**Crystals of space group Pmmm: density and formation energy**

The following table gives density and formation energy for 14 crystals of space group Pmmm. Each value is a calculated one. The method is PBEsol, and the program is VASP.

```
crystal        density (g/cm³)  formation energy (eV/atom)
LiGaS2                     2.7                       −0.63
Ca6As2Br3Cl3               3.2                       −1.96
Cs2GeSnBrCl5               3.7                       −1.41
Cs2Pb2I2BrCl3              4.6                       −1.38
Ca3La3Sn2                  5.3                       −0.44
Co3PdSi8                   5.3                       −0.52
Zr3NbSi4                   5.7                       −0.56
HfTi2VO8                   5.8                       −3.03
Ge3SnTe4                   6.5                       −0.12
SnPb3TeSe2S                7.7                       −0.46
Nb4AlGa3                   7.8                       −0.27
Ga3Pb5                    10.0                        0.07
HfTa3Si4                  11.0                       −0.36
Re7W                      20.9                        0.10
```

The formation energy and the density tend to rise together. A higher formation energy usually goes with a higher density. LiGaS2 and HfTi2VO8 break the pattern. The formation energy is −0.63 eV/atom for LiGaS2 and −3.03 eV/atom for HfTi2VO8. The density is 2.7 g/cm³ for LiGaS2 and 5.8 g/cm³ for HfTi2VO8, so that of LiGaS2 is lower.

The 3 crystals that contain chlorine have a mean density of 3.8 g/cm³. The others have a mean of 8.1 g/cm³. The lowest density belongs to LiGaS2 (2.7 g/cm³). The highest belongs to Re7W (20.9 g/cm³).

Some of these crystals exist only on paper. Calculations of this kind do not show which of them can be made.